Using VASP 6.6.1 with PBE, the distance to the site's neighbours and change in volume per atom were calculated for 10 lead-doped crystals, and the table below presents them side by side.

```
crystal    crystal structure                                                             defect  mean distance to neighbours (Å)  change in volume (%)
InHg                    R-3m                                         Pb-doped, cell of 32 atoms                            3.265                  0.34
GaInAsP                 Pmm2  Pb-doped, −1% biaxial strain in the (001) plane, cell of 32 atoms                            2.732                  1.19
AlInCu2O4               R-3m                                         Pb-doped, cell of 32 atoms                            2.283                  2.25
Li4AgF5                 R-3m                                         Pb-doped, cell of 40 atoms                            2.569                  2.65
AlGaIn3N5                R3m                                         Pb-doped, cell of 40 atoms                            2.269                  2.73
Sc4AlN5                 R-3m                                         Pb-doped, cell of 40 atoms                            2.276                  2.78
Cu5Ag3O4                P2/m                                         Pb-doped, cell of 24 atoms                            2.444                  3.05
Rh2S3                   R-3c                                         Pb-doped, cell of 30 atoms                            2.701                  4.32
GaCuTe2                 R-3m                                         Pb-doped, cell of 28 atoms                            3.073                  4.34
Li3PSe4                I-42m                                         Pb-doped, cell of 32 atoms                            2.930                  5.16
```

For this set of crystals, the distance to the site's neighbours and the change in volume per atom vary largely independently of one another. Of all the crystals in the table, Pb-doped InHg has the largest distance to the site's neighbours, at 3.265 Å, whereas Pb-doped AlGaIn3N5 has the smallest distance to the site's neighbours, at 2.269 Å. Pb-doped GaInAsP and Pb-doped Rh2S3 have nearly the same distance to the site's neighbours, 2.732 Å and 2.701 Å, yet their change in volume per atom differs clearly, at 1.19 % and 4.32 % respectively. The 3 crystals that contain aluminium have a mean distance to the site's neighbours of 2.276 Å, compared with 2.816 Å for the remaining ones.